We calculated the density, formation energy and volume per atom of 10 crystals that contain silicon with MACE-MPA-0. The runs were done in MACE 0.3.16. The table below collects the results.

\begin{tabular}{lrrrr}
\hline
crystal & structure & density (g/cm³) & formation energy (eV/atom) & volume per atom (Å³) \\
\hline
Co2NiMo2Si4 & P3m1 & 6.4 & -0.18 & 13.9 \\
SiGeO4 & P2/c & 5.2 & -2.24 & 8.7 \\
Sc2Si2O7 & C2/m & 3.3 & -3.34 & 11.9 \\
Si3GeO8 & P1 & 2.2 & -2.64 & 18.1 \\
Ni2Si5 & P4/mmm & 4.5 & -0.13 & 13.6 \\
Si3Ge & C2/m & 3.1 & 0.01 & 21.1 \\
Si2GeSnS8 & Pmmm & 3.4 & -0.14 & 20.3 \\
Zr3Ti4NbSi8 & Pmm2 & 5.0 & -0.52 & 16.1 \\
HfSiO4 & Ima2 & 2.9 & -3.15 & 25.5 \\
ZrHfSi2O8 & I-4 & 6.2 & -3.24 & 10.1 \\
\hline
\end{tabular}

At 25.5 Å³, HfSiO4 shows the largest volume per atom of the set. SiGeO4 shows the smallest, with 8.7 Å³. A higher density usually goes with a smaller volume per atom in this set. An exception appears for Zr3Ti4NbSi8 and Sc2Si2O7. Their densities are 5.0 g/cm³ and 3.3 g/cm³, so the density of Zr3Ti4NbSi8 is higher. Their volumes per atom are 16.1 Å³ and 11.9 Å³, so the volume per atom of Zr3Ti4NbSi8 is larger. Density is mean atomic mass over volume per atom. For Zr3Ti4NbSi8, the volume per atom is larger than for Sc2Si2O7, but the mean atomic mass is also larger, 48.92 u against 23.46 u. The mass difference dominates. Hence Zr3Ti4NbSi8 is the denser crystal.